## Table of band gap and effective electron mass for crystals that contain oxygen

Using VASP 6.6.1 with r2SCAN, band gap and effective electron mass were computed for 16 crystals that contain oxygen, and these values make up the table below. All geometries come from an earlier relaxation with PBE. Keep in mind that the mean atomic mass follows from the formula alone.

```
crystal                    band gap (eV)  mean atomic mass (u)  electron mass (mₑ)
Na2CO3 (P6_3/mmc)                   3.80                  17.7                0.61
Li3SbO4 (Pmn2_1)                    3.28                  25.8                0.57
KNaNb2O6 (R3m)                      2.95                  34.4                0.95
SnSiO4 (I-4)                        3.73                  35.1                0.60
Sc2GaInO6 (R3)                      3.72                  37.0                0.39
Na6IBrO2 (P4/mmm)                   2.49                  37.7                0.32
AlInO3 (R-3c)                       2.58                  38.0                0.29
SrCaZr2O6 (P4/mmm)                  3.84                  40.6                0.53
BaHfAl2O6 (Imm2)                    4.39                  46.6                1.53
BaTiO3 (cubic perovskite)           2.07                  46.6                0.63
MgCdSn2O6 (Cm)                      1.73                  47.0                0.25
Mg2Te3C2O3 (C2)                     1.50                  50.3                0.39
La2YScO6 (Pm)                       3.84                  50.8                0.69
ZrHfO4 (P2_1/m)                     4.80                  55.6                0.92
TaInO4 (P2/c)                       4.04                  60.0                1.05
Pb6Te5O (C2/m)                      0.91                 158.1                0.18
```

Next, set effective electron mass against band gap. On the whole, the crystals with a larger effective electron mass are those with a larger band gap. Compare KNaNb2O6 with SrCaZr2O6. With 0.95 mₑ against 0.53 mₑ, KNaNb2O6 has the larger effective electron mass, and still its band gap is smaller: 2.95 eV against 3.84 eV. Likewise, compare BaTiO3 with Sc2GaInO6. The effective electron mass of BaTiO3 is larger (0.63 mₑ versus 0.39 mₑ), and still its band gap of 2.07 eV is smaller than that of Sc2GaInO6, which is 3.72 eV. At the top of the range stands BaHfAl2O6, with an effective electron mass of 1.53 mₑ. At the bottom stands Pb6Te5O, with 0.18 mₑ.